Computed surface energy and mean nearest-neighbour distance of selected films with (101) faces

Listed below are the calculated surface energy and mean nearest-neighbour distance of 18 films with (101) faces. The calculations were done with SevenNet-0 in SevenNet 0.13.0.

```
crystal,crystal structure,film,surface energy (J/m²),mean nearest-neighbour distance (Å)
MnGa(101),P4/mmm,6.5 Å,1.280,2.6093
NiRu(101),P4/mmm,6.4 Å,1.965,2.5407
Ti4AlRu5(101),P4/mmm,8.9 Å,2.389,2.5079
FeNi(101),P4/mmm,4.1 Å,1.738,2.4152
Cu2HgI4(101),I-42m,11.1 Å,0.073,2.5969
LaSbTe(101),P4/nmm,7.9 Å,0.476,3.0850
TaSi2(101),I4/mmm,9.1 Å,1.245,2.5928
Zr2TaGe2(101),P4/mbm,9.9 Å,1.985,2.6673
CoNiSi4(101),P4/mmm,9.3 Å,0.887,2.2927
NiMo(101),P4/mmm,8.6 Å,2.136,2.5240
Fe2B(101),I4/mcm,6.4 Å,2.726,2.0231
Hf2Ge(101),I4/mcm,8.2 Å,1.808,2.7635
BaNi2P2(101),I4/mmm,3.8 Å,0.716,2.3497
CoMo(101),P4/mmm,4.3 Å,2.027,2.5078
RbFe2As2(101),I4/mmm,7.2 Å,0.865,2.5022
CuO(101),P4_2/mmc,10.1 Å,0.601,1.8971
Ni2B(101),I4/mcm,8.0 Å,1.963,2.0498
CsMn2P2(101),I4/mmm,7.4 Å,0.827,2.4582
```

The largest mean nearest-neighbour distance in the table belongs to LaSbTe(101), with 3.0850 Å, and the smallest mean nearest-neighbour distance to CuO(101), with 1.8971 Å. Knowing the surface energy of a crystal in this set tells one little about its mean nearest-neighbour distance.